**A worked example: minimum direct gaps in crystals of two elements**

We calculated the minimum direct gaps of 11 crystals of two elements with WC, running the calculations in Elk 10.4.9. The table gathers the results. The structures used here were relaxed beforehand with PBE, another method. Unlike the other values, the mean atomic mass is simply worked out from the formula of each crystal.

```
crystal    structure  mean atomic mass (u)  minimum direct gap (eV)
PbSe       rock salt                143.09                      0.3
CdTe     zinc blende                120.00                      0.5
Si3Ge           P3m1                 39.22                      0.5
OsSi           P2_13                109.16                      0.5
RuTe2           Pnnm                118.76                      1.0
SiGe     zinc blende                 50.36                      1.2
AlAs        wurtzite                 50.95                      1.6
SiO2        P4_2/mnm                 20.03                      5.0
BaCl2       fluorite                 69.41                      5.6
LiCl     zinc blende                 21.20                      5.8
BN          wurtzite                 12.41                      8.2
```

In this table, mean atomic mass and minimum direct gap tend to pull against each other, with a higher mean atomic mass in most cases pairing with a smaller minimum direct gap. Not every pair follows this rule. BaCl2 has a higher mean atomic mass than Si3Ge (69.41 u against 39.22 u), yet its minimum direct gap is larger: 5.6 eV against 0.5 eV. Scanning the minimum direct gap column, you will find the largest value for BN, at 8.2 eV, and the smallest for PbSe, at 0.3 eV.